**Density and volume per atom of crystals of space group I4/mmm**

The table covers 15 crystals of space group I4/mmm. Its columns give the density and volume per atom, computed with PET-OMAD-S in UPET.

```
crystal     density (g/cm³)  volume per atom (Å³)
Li2CN2                1.538                  11.6
Li2Zn                 2.772                  15.8
Li3ICl2               3.034                  19.9
Sr2TiBr2N2            4.965                  19.6
Ba2SnTe4              5.516                  38.9
La2TeO2               6.845                  21.2
Zr2Pb3Te7             7.229                  32.5
LaCo2Ge2              8.085                  16.5
ZnPb2N2               9.346                  18.0
Ni2Cu3                9.428                  10.8
HfNb2N3              10.341                  10.9
LuAg2                10.966                  19.7
Pd5B                 11.000                  13.7
Nb3Au2               12.956                  17.2
Hf2Pd                13.581                  18.9
```

There is no clear link between density and volume per atom in this table. Density is the mean atomic mass divided by the volume per atom. With mass in u and volume in Å³, multiply by 1.6605 to get g/cm³.

Ba2SnTe4 has the largest volume per atom in the table, at 38.9 Å³. Ni2Cu3 has the smallest volume per atom, at 10.8 Å³. 3 crystals in the table contain tellurium. Their mean volume per atom is 30.9 Å³. The rest average 16.1 Å³.